# Minimum direct gap and formation energy: results for crystals of space group Cmcm

Calculations with PBE in CP2K 2026.2 gave minimum direct gap and formation energy for 19 crystals of space group Cmcm, as tabulated below. Unlike the other columns, mean atomic mass follows from the formula alone.

| crystal | mean atomic mass (u) | minimum direct gap (eV) | formation energy (eV/atom) |
|---|---|---|---|
| LiMgF3 | 17.65 | 7.1 | −3.21 |
| CaLiF3 | 20.80 | 6.6 | −3.33 |
| MgTi2O5 | 25.00 | 2.9 | −2.95 |
| LiZnF3 | 25.86 | 4.5 | −2.48 |
| Al2GaN3 | 27.62 | 2.4 | −0.94 |
| MgGe2O5 | 31.20 | 2.1 | −1.76 |
| KLiZrS3 | 38.91 | 1.6 | −1.51 |
| Y3NbO7 | 42.87 | 3.0 | −3.33 |
| LiTaO3 | 47.18 | 3.9 | −2.64 |
| SrSnO3 | 50.87 | 2.0 | −2.07 |
| Y3TaO7 | 50.88 | 3.8 | −3.47 |
| KZrAgS3 | 55.73 | 0.9 | −1.16 |
| La3NbO7 | 56.51 | 3.0 | −3.25 |
| MgHf2O5 | 57.66 | 5.0 | −3.35 |
| SrHfO3 | 62.82 | 4.0 | −3.44 |
| Lu3NbO7 | 66.35 | 2.7 | −3.25 |
| K2PdAs2 | 66.89 | 0.6 | −0.51 |
| KZrAuS3 | 70.58 | 0.7 | −1.12 |
| InI | 120.86 | 1.4 | −0.65 |

The highest formation energy in the table belongs to K2PdAs2 at −0.51 eV/atom, the lowest to Y3TaO7 at −3.47 eV/atom. Formation energy generally runs against minimum direct gap: crystals whose minimum direct gap is larger mostly have a lower formation energy. LiMgF3 and Y3TaO7 run against this tendency. LiMgF3 has the larger minimum direct gap, 7.1 eV against 3.8 eV, yet its formation energy is higher: −3.21 eV/atom against −3.47 eV/atom. The 4 crystals that contain potassium have a mean formation energy of −1.07 eV/atom. The others average −2.67 eV/atom. The calculations do not establish that all listed crystals can be made. Some exist only on paper.